For 11 crystals of three elements, the volume per atom and formation energy were calculated with PBEsol. The calculations were run in VASP, and the results are collected in the table below. The column of mean atomic masses is derived from the formula, not from the calculations.

| crystal | structure | volume per atom (Å³) | formation energy (eV/atom) | mean atomic mass (u) |
|---|---|---|---|---|
| ScB2N3 | C2/m | 8.809 | -1.07 | 18 |
| Cr5SiB2 | I4/mcm | 9.825 | -0.43 | 39 |
| CrFeP2 | P-3m1 | 11.778 | -0.55 | 42 |
| Al4NiCu3 | P4/mmm | 12.570 | -0.32 | 45 |
| V3Fe3Co2 | P-4m2 | 11.343 | -0.09 | 55 |
| InCu3O2 | Cmce | 15.549 | -0.44 | 56 |
| HfNb7N8 | Pmmm | 10.595 | -1.31 | 59 |
| Ti2CoPd | Pmma | 13.905 | -0.46 | 65 |
| CsICl2 | R-3m | 34.335 | -1.26 | 83 |
| Ni2Ag7Sn3 | P3m1 | 17.665 | 0.17 | 102 |
| InAuO | P4/mmm | 17.102 | 0.01 | 109 |

The volume per atom and the mean atomic mass tend to increase together. Al4NiCu3 and HfNb7N8 run against this tendency. Al4NiCu3 has the larger volume per atom (12.570 Å³ against 10.595 Å³), yet its mean atomic mass is lower (45 u against 59 u).